Computed maximum shift of a host atom and defect formation energy of point defects in crystals that contain titanium

Below are 17 point defects in crystals that contain titanium. Their maximum shift of a host atom and defect formation energy come from calculations with MACE-MPA-0, run in MACE 0.3.16.

| crystal | crystal structure | defect | max. shift of a host atom (Å) | defect formation energy (eV) |
|---|---|---|---|---|
| Ti3TaSi4 | Pmmm | O interstitial, cell of 33 atoms | 0.52 | −0.990 |
| Ti2BrN2Cl | – | Cl-on-Br antisite, sheet, cell of 24 atoms | 0.03 | −0.399 |
| TiSi2 | Fddd | B interstitial, cell of 37 atoms | 0.28 | 0.653 |
| TiVZn6 | P4/mmm | Zn vacancy (next to 2 Ti, 2 V and 8 Zn), cell of 31 atoms | 0.06 | 1.655 |
| Ti3CoNi4Si4 | Pm | Ni vacancy (site 3 of 4), cell of 23 atoms | 0.22 | 1.661 |
| Ti5TlSe8 | C2/m | Tl interstitial, cell of 29 atoms | 1.41 | 1.694 |
| Ti2NbN3 | C2/m | N vacancy (site 3 of 4), cell of 23 atoms | 0.08 | 1.700 |
| ZrHf2TiO8 | Pm | O interstitial, cell of 25 atoms | 0.50 | 1.702 |
| Ti3Al5 | Pmmm | Al vacancy (site 2 of 4), cell of 31 atoms | 0.11 | 1.743 |
| TiNiSi4 | R-3m | Ni vacancy, cell of 23 atoms | 0.16 | 1.858 |
| TiNbAl2Ru4 | R-3m | Ru-on-Nb antisite, cell of 32 atoms | 0.03 | 1.952 |
| TiBeB | P-6m2 | Be vacancy, cell of 23 atoms | 0.05 | 2.060 |
| Ti2NiMo | Heusler | Ni vacancy, cell of 31 atoms | 0.04 | 2.745 |
| Ba2TiPbO6 | P4mm | Pb-on-Ba antisite, cell of 40 atoms | 0.09 | 3.743 |
| BaSr2Ti3O9 | P4/mmm | O interstitial, cell of 31 atoms | 0.48 | 4.175 |
| TiSiC2 | P3m1 | Si vacancy (site 3 of 4), cell of 47 atoms | 0.50 | 5.188 |
| Sr2TiSnO6 | C2/m | Sr vacancy, cell of 29 atoms | 0.22 | 8.262 |

Put the defect formation energy column next to the maximum shift of a host atom column and no pattern appears. In this set there is no clear link between them.

All defects here carry no charge, and their energies refer to atoms exchanged with the pure elements.